Films that contain aluminium: work function and density of states near the Fermi level

Below are the work function and density of states near the Fermi level of 6 films that contain aluminium, each obtained from an r2SCAN+D3(BJ) calculation in GPAW 26.7.0. Structures: relaxed with PBEsol before these calculations.

```
crystal,crystal structure,film,work function (eV),DOS within 0.2 eV of the Fermi level (states/eV per atom)
Al5Cu7Sn2(11-20),–,"10 Å, Sn at the surface",4.417,0.201
Li9Al4(001),C2/m,15.5 Å,2.877,0.233
Li3Al2(10-11),R-3m,11.1 Å,3.302,0.280
AlCu(10-10),R-3m,6.4 Å,4.331,0.300
Al2Cu(001),Immm,4.1 Å,4.457,0.337
AlGaAu(110),half-Heusler,8.5 Å,4.741,0.433
```

A higher density of states near the Fermi level mostly goes with a larger work function in this table. Li3Al2(10-11) has a higher density of states near the Fermi level than Al5Cu7Sn2(11-20) (0.280 states/eV per atom against 0.201 states/eV per atom). Its work function is nevertheless smaller: 3.302 eV against 4.417 eV. Of all entries, AlGaAu(110) shows the highest density of states near the Fermi level (0.433 states/eV per atom) and Al5Cu7Sn2(11-20) the lowest density of states near the Fermi level (0.201 states/eV per atom).